In the table below, 11 point defects in crystals that contain bismuth are listed together with their change in volume per atom and distance to the site's neighbours, which were calculated with SevenNet-0 using SevenNet 0.13.0.

\begin{tabular}{lrrrr}
\hline
crystal & crystal structure & defect & change in volume (\%) & mean distance to neighbours (Å) \\
\hline
Li2BiAsO6 & R3 & Si-doped, cell of 40 atoms & -1.118 & 1.835 \\
Bi2SeO2 & I4/mmm & Hf-doped, cell of 25 atoms & -2.218 & 2.078 \\
ScBiO3 & R3c & Fe-doped, cell of 30 atoms & -1.468 & 2.081 \\
GdBi2ClO4 & P4/mmm & 12.5\% Sn, −3\% biaxial strain in the (001) plane & -0.666 & 2.123 \\
BiFeO3 & R3c & Se-doped, cell of 40 atoms & 2.571 & 2.176 \\
Na2BiSbO4 & C2 & N-doped, cell of 32 atoms & -1.092 & 2.288 \\
Cd2Ag3BiO6 & C2/m & S-doped, cell of 36 atoms & 2.450 & 2.517 \\
VBi2AsO8 & I-4 & Pb-doped, cell of 24 atoms & 1.402 & 2.544 \\
ScFeBi2O6 & R3 & 16.7\% Cl & 22.209 & 2.929 \\
Bi & R-3m & 3.12\% Pb & 0.012 & 3.204 \\
LuBi2ClO4 & P4/mmm & Br-doped, cell of 32 atoms & 1.011 & 3.646 \\
\hline
\end{tabular}

The largest change in volume per atom in the table is found for ScFeBi2O6 with 16.7% Cl (22.209 %), the smallest for Hf-doped Bi2SeO2 (-2.218 %). For most entries, a larger change in volume per atom is accompanied by a larger distance to the site's neighbours. An exception is found in Se-doped BiFeO3 and Bi with 3.12% Pb: Se-doped BiFeO3 has the larger change in volume per atom of the two (2.571 % against 0.012 %), yet its distance to the site's neighbours is smaller than that of Bi with 3.12% Pb (2.176 Å against 3.204 Å).